The table below gives the formation energy and mean nearest-neighbour distance of 8 crystals that contain indium, calculated with r2SCAN+D3(BJ) in the unnamed code. One column is not a result of the calculations at all: the mean atomic mass is given by the formula.

| crystal | formation energy (eV/atom) | mean nearest-neighbour distance (Å) | mean atomic mass (u) |
|---|---|---|---|
| InAs (zinc blende) | -0.369 | 2.633 | 94.9 |
| InSb (zinc blende) | -0.212 | 2.824 | 118.3 |
| InN (wurtzite) | -0.141 | 2.155 | 64.4 |
| Ga7In (I4/mmm) | 0.137 | 2.868 | 75.4 |
| Ga3In5 (Fmmm) | 0.085 | 3.070 | 97.9 |
| In3BSb2N2 (Pm) | -0.051 | 2.183 | 78.4 |
| InBi (zinc blende) | -0.049 | 2.909 | 161.9 |
| InP (zinc blende) | -0.362 | 2.546 | 72.9 |

If we sort the table by mean nearest-neighbour distance, Ga3In5 comes out on top with 3.070 Å and InN at the bottom with 2.155 Å. On the whole, mean atomic mass and mean nearest-neighbour distance move in the same direction here. Crystals with a higher mean atomic mass mostly show a larger mean nearest-neighbour distance. A counterexample is InAs, which has a higher mean atomic mass than Ga7In (94.9 u against 75.4 u) and still a mean nearest-neighbour distance that is smaller (2.633 Å against 2.868 Å). Going down a group changes one element at a time in InP 2.546 Å, InAs 2.633 Å, InSb 2.824 Å, InBi 2.909 Å, and the mean nearest-neighbour distance increases at every step.